**Table of Poisson's ratio, maximum zone-centre phonon frequency without LO shift, minimum optical phonon frequency and volume per atom for crystals of space group Cmmm that contain platinum**

We use MACE 0.3.16 to calculate, with MACE-MPA-0, the Poisson's ratio, maximum zone-centre phonon frequency without LO shift, minimum optical phonon frequency and volume per atom of 20 crystals of space group Cmmm that contain platinum. The table collects the results.

| crystal | Poisson's ratio | max. phonon at Γ, no LO shift (cm⁻¹) | min. optical phonon at Γ (cm⁻¹) | volume per atom (Å³) |
|---|---|---|---|---|
| Fe2Ni9Pt | 0.31 | 255 | 90 | 11.5 |
| Fe3Co4Pt | 0.35 | 260 | 67 | 12.2 |
| Fe4Co3Pt | 0.33 | 267 | 100 | 12.3 |
| Co2NiPt | 0.28 | 250 | 64 | 12.4 |
| HgPt3O6 | 0.35 | 590 | 71 | 12.4 |
| MnNi5Pt2 | 0.30 | 251 | 79 | 12.6 |
| FeNi2Pt | 0.32 | 259 | 91 | 12.7 |
| Al4Ni3Pt | 0.36 | 355 | 92 | 12.7 |
| CoCu2Pt | 0.33 | 239 | 76 | 12.9 |
| Fe5NiPt2 | 0.34 | 217 | 79 | 13.0 |
| MnNi2Pt | 0.31 | 265 | 86 | 13.0 |
| Fe2CoPt | 0.33 | 256 | 88 | 13.0 |
| Fe5CuPt2 | 0.36 | 229 | 77 | 13.1 |
| Fe5Pt2Os | 0.32 | 211 | 73 | 13.3 |
| Ni2PdPt | 0.32 | 246 | 50 | 13.3 |
| Al4CoPtRu2 | 0.27 | 374 | 100 | 13.4 |
| Al4CoPtIr2 | 0.34 | 378 | 85 | 13.4 |
| Al6NiPt2Ru3 | 0.30 | 374 | 66 | 13.6 |
| MnPt5 | 0.35 | 199 | 86 | 15.3 |
| Pt2PbO3 | 0.38 | 602 | -286 | 16.0 |

Across the table, the minimum optical phonon frequency and the volume per atom vary without a clear pattern between them.

Read the negative entries in the table as imaginary frequencies. Wherever one appears, the structure is unstable as given. We cannot tell from such calculations whether every crystal here can be made. A few of them exist only on paper.